Calculations with EAM in LAMMPS gave the surface energy and mean nearest-neighbour distance for 12 films with (11-20) faces that contain palladium, which are tabulated below.

| crystal | crystal structure | film | surface energy (J/m²) | mean nearest-neighbour distance (Å) |
|---|---|---|---|---|
| FePd(11-20) | R-3m | 8.1 Å | 1.8 | 2.58 |
| Ag2Pd7(11-20) | P-31m | 9.6 Å | 1.6 | 2.68 |
| CoPd(11-20) | R-3m | 4.0 Å | 2.0 | 2.52 |
| Ni4PdPt2(11-20) | R3m | 6.6 Å | 2.1 | 2.51 |
| Ag3Pd(11-20) | P-6m2 | 7.1 Å | 1.2 | 2.74 |
| Ni2Pd(11-20) | P-3m1 | 6.5 Å | 1.8 | 2.49 |
| PdPt(11-20) | R-3m | 9.8 Å | 2.2 | 2.65 |
| NiPd(11-20) | R-3m | 5.4 Å | 1.8 | 2.52 |
| Co2NiPd(11-20) | R-3m | 3.8 Å | 2.0 | 2.46 |
| CoNiPd(11-20) | P3m1 | 3.9 Å | 1.9 | 2.47 |
| AgAu2Pd(11-20) | P-6m2 | 7.2 Å | 1.3 | 2.72 |
| AuPd(11-20) | R-3m | 9.9 Å | 1.4 | 2.71 |

Among these crystals, the surface energy was highest for PdPt(11-20), with 2.2 J/m², and lowest for Ag3Pd(11-20), with 1.2 J/m². The data showed a general tendency for the mean nearest-neighbour distance to be smaller where the surface energy was higher. Against this tendency, the surface energy of PdPt(11-20) (2.2 J/m²) exceeded that of Ni2Pd(11-20) (1.8 J/m²), while the mean nearest-neighbour distance of PdPt(11-20), at 2.65 Å, was larger than that of Ni2Pd(11-20), at 2.49 Å. A mean surface energy of 1.4 J/m² was found for the 3 crystals that contain silver, and one of 1.9 J/m² for the rest.